## Values of volume per atom and density in crystals that contain silicon

For 16 crystals that contain silicon, we calculated the volume per atom and density with PET-OMAD-S, using UPET 0.3.1. The results are collected in the table below. Unlike the calculated values, the mean atomic mass comes from the formula rather than from the calculations.

| crystal | mean atomic mass (u) | volume per atom (Å³) | density (g/cm³) |
|---|---|---|---|
| NbWSi2Ge2 (Amm2) | 79.70 | 14.6 | 9.05 |
| Si5Ge3C4 (Pm) | 33.86 | 13.4 | 4.19 |
| SiGeSn2 (R3m) | 84.53 | 27.6 | 5.09 |
| HfSiC2 (Pmm2) | 57.65 | 12.2 | 7.86 |
| Si3C (Fmm2) | 24.07 | 15.3 | 2.61 |
| MgZnSi2Sb2As2 (C2) | 67.40 | 25.3 | 4.43 |
| Si4GeC3 (Amm2) | 27.63 | 12.6 | 3.64 |
| Si2GeN4 (Cc) | 26.40 | 10.2 | 4.32 |
| ZnCr4SiC2 (P-6m2) | 40.68 | 10.5 | 6.44 |
| SiC2 (Imm2) | 17.37 | 8.7 | 3.31 |
| TiSiC2 (P6_3mc) | 24.99 | 11.6 | 3.57 |
| ZrHfSi2SeS (P4mm) | 72.82 | 17.1 | 7.08 |
| Si2Ge5Sn (R3m) | 67.25 | 23.3 | 4.79 |
| PdSi (Pnma) | 67.25 | 14.5 | 7.69 |
| Hf2TiNbSi4 (Pmmm) | 76.26 | 16.0 | 7.89 |
| ZrTaSiGe (Pmmm) | 93.22 | 17.0 | 9.09 |

- The mean atomic mass and the volume per atom largely go together in this set: a higher mean atomic mass usually comes with a larger volume per atom.
- Compare HfSiC2 and Si3C. HfSiC2 has the higher mean atomic mass, 57.65 u against 24.07 u, yet the volume per atom of HfSiC2, at 12.2 Å³, is smaller than the 15.3 Å³ of Si3C.
- NbWSi2Ge2 and Si2Ge5Sn form a further exception. At 79.70 u, NbWSi2Ge2 has a higher mean atomic mass than Si2Ge5Sn, which reaches 67.25 u. Its volume per atom, however, is smaller than that of Si2Ge5Sn, with 14.6 Å³ against 23.3 Å³.
- The volume per atom is largest for SiGeSn2 (27.6 Å³) and smallest for SiC2 (8.7 Å³).